### Point defects in crystals that contain indium, computed distance to the site's neighbours and maximum gap near the Fermi level

Calculated distance to the site's neighbours and maximum gap near the Fermi level for 15 point defects in crystals that contain indium follow. Method: PBE, program: VASP 6.6.1.

| crystal | crystal structure | defect | mean distance to neighbours (Å) | max. gap near the Fermi level (eV) |
|---|---|---|---|---|
| AlIn5P6 | P-4m2 | Te-doped, cell of 24 atoms | 2.892 | 0.513 |
| Al3In2Sb5 | R3m | Ga-doped, cell of 30 atoms | 2.685 | 0.349 |
| AlInP2 | P3m1 | Sn-doped, cell of 32 atoms | 2.618 | 0.384 |
| Cs2InAgBr6 | I4/mmm | Se-doped, cell of 30 atoms | 2.524 | 0.349 |
| Y2Sc3In2N7 | Imm2 | Pb-doped, cell of 28 atoms | 2.495 | 0.439 |
| Ga4In2As5P | Pm | Ti-doped, cell of 24 atoms | 2.492 | 0.306 |
| GaInSe2 | – | Zn-doped, sheet, cell of 36 atoms | 2.481 | 0.981 |
| AlGaIn2O6 | P-6m2 | P-doped, cell of 30 atoms | 2.284 | 0.491 |
| Sc4Al2InN7 | R3m | 4.76% O | 2.276 | 0.868 |
| MgGaInO4 | R3m | Sb-doped, cell of 28 atoms | 2.187 | 0.736 |
| ScInN2 | R-3m | Al-doped, cell of 28 atoms | 2.162 | 1.788 |
| ScZnInO4 | R3m | 25% Li | 2.108 | 2.057 |
| Al2GaInN4 | Pm | Mg-doped, cell of 32 atoms | 2.101 | 1.649 |
| Al2InN3 | Cm | Co-doped, cell of 36 atoms | 1.987 | 0.659 |
| Al3InN4 | P-43m | Ga-doped, cell of 32 atoms | 1.973 | 2.548 |

Of all entries, Ga-doped Al3InN4 shows the largest maximum gap near the Fermi level (2.548 eV) and Ti-doped Ga4In2As5P the smallest (0.306 eV). In most pairs of crystals, the one with the larger distance to the site's neighbours has the smaller maximum gap near the Fermi level. The tendency does not hold for Te-doped AlIn5P6 and Ti-doped Ga4In2As5P. Despite a larger distance to the site's neighbours (2.892 Å against 2.492 Å), Te-doped AlIn5P6 has a larger maximum gap near the Fermi level, 0.513 eV against 0.306 eV.